A table of crystals of space group Pmmm that contain bromine with their minimum direct gap, formation energy and effective hole mass

This table holds calculated minimum direct gap, formation energy and effective hole mass for 7 crystals of space group Pmmm that contain bromine. The method was PBEsol, run in VASP. Bear in mind that the mean atomic mass is not a computed value. The formula fixes it.

```
crystal        mean atomic mass (u)  minimum direct gap (eV)  formation energy (eV/atom)  hole mass (mₑ)
NaCdHBr2                       59.2                     2.42                       -0.84           0.788
Rb2CaSnIBr5                    85.6                     1.00                       -1.61           0.139
K2SnPbIBr5                     93.1                     0.57                       -1.22           0.070
Cs2SnPbBr3Cl3                  93.8                     0.83                       -1.44           0.100
Rb2SnPbIBr5                   102.3                     0.60                       -1.27           0.073
Cs2SnPbIBr5                   111.8                     0.65                       -1.33           0.077
CsPbIBrCl                     116.5                     1.29                       -1.36           0.140
```

Every crystal holds the same place whether the table is sorted by effective hole mass or by minimum direct gap.